**Data brief: minimum direct gap, effective electron mass, volume per atom and density of crystals that contain lithium**

Calculated values of minimum direct gap, effective electron mass, volume per atom and density are given for 7 crystals that contain lithium. The calculations used AM05 in SIESTA.

| crystal | minimum direct gap (eV) | electron mass (mₑ) | volume per atom (Å³) | density (g/cm³) |
|---|---|---|---|---|
| Li2AlRhO4 (P-3m1) | 1.24 | 0.90 | 10.87 | 3.968 |
| NaLiLu2O4 (I-4m2) | 3.99 | 0.39 | 12.29 | 7.495 |
| Li2BiPO6 (R3) | 1.15 | 0.54 | 10.55 | 5.507 |
| Li2BiSbO6 (R3) | 1.48 | 0.44 | 12.36 | 5.918 |
| Li3SbS4 (I-43m) | 1.48 | 1.01 | 19.83 | 2.834 |
| Li2GaRhO4 (P-3m1) | 0.47 | 0.39 | 11.44 | 4.546 |
| Li2BiAsO6 (R3) | 1.41 | 0.48 | 11.39 | 5.742 |

Of all the entries, NaLiLu2O4 has the highest density, at 7.495 g/cm³. The lowest density, 2.834 g/cm³, is found for Li3SbS4. The density and the effective electron mass broadly run in opposite directions: crystals with a higher density generally have a smaller effective electron mass. For Li2BiAsO6 and Li2GaRhO4 the order is different: Li2BiAsO6 has the higher density (5.742 g/cm³ versus 4.546 g/cm³), while its effective electron mass (0.48 mₑ) is larger than that of Li2GaRhO4 (0.39 mₑ). Along the series Li2BiPO6 5.507 g/cm³, Li2BiAsO6 5.742 g/cm³, Li2BiSbO6 5.918 g/cm³, where one element moves down its group, the density rises at every step.

Such calculations cannot confirm that all of these crystals can be made. Some have so far existed only on paper.